Films that contain zinc: mean nearest-neighbour distance and band gap

All 15 films that contain zinc in the table were run through VASP with PBE to obtain their mean nearest-neighbour distance and band gap.

| crystal | crystal structure | film | mean nearest-neighbour distance (Å) | band gap (eV) |
|---|---|---|---|---|
| ZnBeO2(110) | I-42d | 7.6 Å | 1.6917 | 2.588 |
| Mg2ZnO3(100) | C2/m | 19.2 Å | 2.1229 | 2.456 |
| Mg3ZnO4(11-20) | P3m1 | 8.2 Å | 1.9426 | 2.254 |
| ZnBeTeS(11-20) | R3m | 7.8 Å | 2.2530 | 1.971 |
| Zn5Te3Se2(11-20) | R3m | 6.4 Å | 2.5324 | 1.753 |
| ZnHgTeSe(11-20) | R3m | 8.8 Å | 2.5760 | 1.042 |
| LiZnN(110) | – | 10 Å, Li at the surface | 2.0691 | 0.537 |
| ZnAu(110) | CsCl type | 13.5 Å | 2.7477 | 0.000 |
| ZnSnBi2(11-20) | R3m | 9.4 Å | 2.8173 | 0.000 |
| ZnCuS4(001) | P2_1/c | 11.9 Å | 2.1852 | 0.000 |
| Mg4ZnPd(100) | C2/m | 10.1 Å | 2.7746 | 0.000 |
| Zr10Zn3Cd2(100) | – | 8 Å, Cd at the surface | 2.9523 | 0.000 |
| Ca2ZnSn(010) | Amm2 | 4.4 Å | 2.8621 | 0.000 |
| ZnSnSb2(110) | I-42d | 6.8 Å | 2.7186 | 0.000 |
| Mg2Zn(001) | C2/c | 10.0 Å | 2.9291 | 0.000 |

On the whole, band gap and mean nearest-neighbour distance move in opposite directions. Where the band gap is larger, the mean nearest-neighbour distance is mostly smaller. Not every pair follows the tendency. The band gap of ZnBeTeS(11-20) is larger than that of LiZnN(110) (1.971 eV versus 0.537 eV), while its mean nearest-neighbour distance of 2.2530 Å is larger than the 2.0691 Å of LiZnN(110). Also off the trend are ZnHgTeSe(11-20) and ZnCuS4(001). The band gap of ZnHgTeSe(11-20) is larger (1.042 eV against 0.000 eV), while its mean nearest-neighbour distance is larger than that of ZnCuS4(001) (2.5760 Å against 2.1852 Å). Of all entries, Zr10Zn3Cd2(100) comes out with the largest mean nearest-neighbour distance (2.9523 Å) and ZnBeO2(110) with the smallest mean nearest-neighbour distance (1.6917 Å).